# Films that contain oxygen, calculated mean nearest-neighbour distance and surface energy

For 16 films that contain oxygen, mean nearest-neighbour distance and surface energy were calculated with PET-OMAD-S using UPET and are tabulated below.

| crystal | crystal structure | film | mean nearest-neighbour distance (Å) | surface energy (J/m²) |
|---|---|---|---|---|
| CoHgPd2O4(100) | C2/m | 5.9 Å | 1.907 | 1.448 |
| ScGaO3(11-20) | R3c | 7.7 Å | 1.902 | 1.330 |
| GeO2(0001) | P3_121 | 5.8 Å | 1.701 | 1.707 |
| Ta2O5(010) | Cmmm | 13.1 Å | 1.929 | 0.763 |
| VO2(100) | P4_2/mnm | 9.1 Å | 1.829 | 0.715 |
| CdSnO3(11-20) | R-3 | 11.0 Å | 2.072 | 1.183 |
| ScAlO3(001) | Pnma | 5.0 Å | 1.883 | 1.751 |
| MgZn2O3(11-20) | P3m1 | 6.4 Å | 1.901 | 1.165 |
| HfTiO4(100) | C2/m | 10.1 Å | 1.936 | 1.040 |
| MgAlGaO4(11-20) | R3m | 4.8 Å | 1.827 | 0.959 |
| RuO2(100) | rutile | 11.2 Å | 1.918 | 1.709 |
| Mg2ZnO3(001) | Immm | 9.1 Å | 2.039 | 2.178 |
| HfO2(001) | Pbca | 5.1 Å | 2.000 | 1.626 |
| SnO2(001) | Fd-3m | 8.9 Å | 2.076 | 0.929 |
| Zn2GeO4(110) | I-42d | 12.6 Å | 1.811 | 0.907 |
| Cu2O(111) | Pn-3m | 4.9 Å | 1.822 | 0.862 |

These entries show no clear dependence of the surface energy on the mean nearest-neighbour distance. With mean nearest-neighbour distance values of 1.929 Å and 1.918 Å, Ta2O5(010) and RuO2(100) are close, yet their surface energy differs clearly: 0.763 J/m² against 1.709 J/m². At 2.178 J/m², the surface energy of Mg2ZnO3(001) is the highest surface energy in the table. At 0.715 J/m², that of VO2(100) is the lowest surface energy.